For 14 films that contain oxygen we calculated the electron affinity, band gap and ionisation energy with LAK, using VASP, and the results are collected in the table below. The geometries used here come from earlier relaxations with r2SCAN.

| crystal | crystal structure | film | electron affinity (eV) | band gap (eV) | ionisation energy (eV) |
|---|---|---|---|---|---|
| Hf2N2O(001) | C2/c | 9.6 Å | 2.06 | 0.8 | 2.82 |
| AlAgO2(010) | Pna2_1 | 10.3 Å | 4.83 | 1.2 | 6.08 |
| SnO2(001) | Fd-3m | 9.0 Å | 4.87 | 1.7 | 6.53 |
| Ge2SnO6(001) | C2/c | 5.3 Å | 5.45 | 1.8 | 7.27 |
| HfSnO4(100) | Cmmm | 13.5 Å | 5.69 | 2.1 | 7.78 |
| SnSiO4(010) | Cmmm | 16.1 Å | 5.09 | 2.3 | 7.43 |
| TiO2(110) | I4_1/amd | 4.0 Å | 4.01 | 2.4 | 6.37 |
| MgGeO3(001) | Pnma | 9.9 Å | 4.46 | 2.7 | 7.16 |
| Mg5ZnO6(010) | Cmmm | 12.7 Å | 1.63 | 3.0 | 4.59 |
| Al4GeO8(001) | C2/m | 22.8 Å | 3.91 | 3.0 | 6.90 |
| LaYO3(11-20) | P-3m1 | 7.5 Å | 1.24 | 3.1 | 4.38 |
| GeO2(100) | rutile | 6.6 Å | 5.72 | 3.2 | 8.93 |
| SiO2(0001) | P3_221 | 9.1 Å | 4.33 | 4.4 | 8.72 |
| LuOF(0001) | R-3m | 18.6 Å | 1.94 | 4.9 | 6.86 |

As a rule, though not in every case, the crystals with a larger electron affinity are also those with a higher ionisation energy. AlAgO2(010) and Al4GeO8(001) run against this tendency. Although the electron affinity of AlAgO2(010) is larger, 4.83 eV as against 3.91 eV, its ionisation energy (6.08 eV) is lower than that of Al4GeO8(001) (6.90 eV). The comparison of SnO2(001) and SiO2(0001) does not fit the tendency either, since SnO2(001) has the larger electron affinity, 4.87 eV against 4.33 eV, while its ionisation energy is lower, 6.53 eV against 8.72 eV for SiO2(0001). At one end of the range sits GeO2(100), whose ionisation energy is 8.93 eV, and at the other end sits Hf2N2O(001), with 2.82 eV.